## Computed net spin moments per atom for crystals that contain manganese

Calculated net spin moments per atom for 8 crystals that contain manganese follow. Method: PBEsol, program: GPAW 26.7.0. Geometry came from a prior PBE relaxation. The mass column is derived from the formula alone.

```
crystal     structure  net moment per atom (μB)  mean atomic mass (u)
Li2MnFeO4       I-4m2                      1.00                  23.6
MnRuO3            R3c                      0.60                  40.8
MnFe2Co          Pmmm                      2.01                  56.4
Rb2MnAuCl6      P-3m1                      0.41                  63.6
MnAs             Pnma                      0.00                  64.9
MnFe6Pt          Cmmm                      2.11                  73.1
MnCdPb2O4      P4/mmm                      0.00                  80.7
Mn2GaAg4Pb       R-3m                      1.04                 102.3
```

For the 3 crystals that contain iron, the mean net spin moment per atom comes to 1.71 μB. The other crystals give 0.41 μB. Sorting by mean atomic mass gives no recognisable pattern in net spin moment per atom.